**Table of elastic constant C44 and density for crystals of two elements**

This step of the workflow collects the elastic constant C44 and density of 11 crystals of two elements, each calculated with r2SCAN using the unnamed code.

```
crystal     structure  C44 (GPa)  density (g/cm³)
AlFe        CsCl type        109             5.94
SnO2         I4_1/amd         41             6.13
Co2P     antifluorite         96             7.43
MnPd        CsCl type         80             8.91
ZnAg        CsCl type         64             9.30
Nb2Mo3           R-3m        110             9.53
Lu2O3           P-3m1         91            10.42
LiAu        CsCl type         42            11.40
NbRh3      Cu3Au type        193            11.54
TaN          wurtzite         57            12.51
AuRu          WC type         49            15.98
```

The highest density in the table belongs to AuRu (15.98 g/cm³), and the lowest to AlFe (5.94 g/cm³). For these crystals, the density does not follow the elastic constant C44 in any clear way.